### Point defects in crystals that contain tin: computed distance to the site's neighbours and change in volume per atom

Using VASP at the PBE+D3(BJ) level, we obtain the distance to the site's neighbours and change in volume per atom of 8 point defects in crystals that contain tin, listed in the table.

\begin{tabular}{lrrrr}
\hline
crystal & crystal structure & defect & mean distance to neighbours (Å) & change in volume (\%) \\
\hline
Sn4SeS7 & Pm & 7.14\% P & 2.60 & -2.658 \\
Sn5Se6S4 & P-3m1 & 25\% P & 2.54 & -1.213 \\
TiSnTe4 & P3m1 & V-doped, cell of 24 atoms & 2.76 & -0.746 \\
ZrSnS4 & P2/m & 6.25\% P & 2.64 & -0.043 \\
SnPb2I6 & P3m1 & Bi-doped, cell of 36 atoms & 3.19 & 0.327 \\
TiSn2Se2S4 & Cm & 25\% Cl & 2.68 & 0.910 \\
PtSnSe2S2 & P3m1 & 16.7\% Bi & 2.77 & 1.888 \\
TiSnSe4 & P-3m1 & 25\% Bi & 3.29 & 3.555 \\
\hline
\end{tabular}

The table shows a tendency for the change in volume per atom to increase with the distance to the site's neighbours. A comparison of Sn4SeS7 with 7.14% P and Sn5Se6S4 with 25% P runs against this tendency. Sn4SeS7 with 7.14% P has the larger distance to the site's neighbours of the two (2.60 Å against 2.54 Å), while its change in volume per atom (-2.658 %) is smaller than that of Sn5Se6S4 with 25% P (-1.213 %). Close values of the distance to the site's neighbours (2.76 Å for V-doped TiSnTe4, 2.77 Å for PtSnSe2S2 with 16.7% Bi) do not bring close values of the change in volume per atom, which are -0.746 % and 1.888 %. TiSnSe4 with 25% Bi gives the largest change in volume per atom, 3.555 %. At the other end, Sn4SeS7 with 7.14% P gives -2.658 %.